# Computed band gap and effective hole mass of single layers

I ran GLLB-SC calculations in GPAW 26.7.0 for 9 single layers, and the table collects the resulting band gap and effective hole mass. For the structures themselves, a relaxation with LDA was done first, and these calculations start from it.

| crystal | band gap (eV) | hole mass (mₑ) |
|---|---|---|
| SnSe | 1.227 | 0.09 |
| Ba2GeSnSe4 | 0.771 | 0.26 |
| Ba2GeSnTe4 | 0.725 | 0.33 |
| Pt2Sn2Se5S3 | 1.369 | 0.41 |
| PtSnSe4 | 1.480 | 0.46 |
| PtSnS4 | 2.125 | 0.51 |
| TiPbBr6 | 2.428 | 1.21 |
| Ga4N3Cl3 | 4.530 | 2.41 |
| GaIn3Se3S | 2.555 | 2.70 |

Crystals with a larger effective hole mass tend to have a larger band gap as well, though this is a tendency rather than a strict rule. The trend does not hold everywhere. Ba2GeSnTe4 has a larger effective hole mass than SnSe (0.33 mₑ vs. 0.09 mₑ), and still its band gap (0.725 eV) is smaller than that of SnSe (1.227 eV). GaIn3Se3S has the largest effective hole mass, at 2.70 mₑ, while SnSe has the smallest, at 0.09 mₑ. If you take only the 6 crystals that contain tin, their mean effective hole mass is 0.34 mₑ. For the others it is 2.11 mₑ.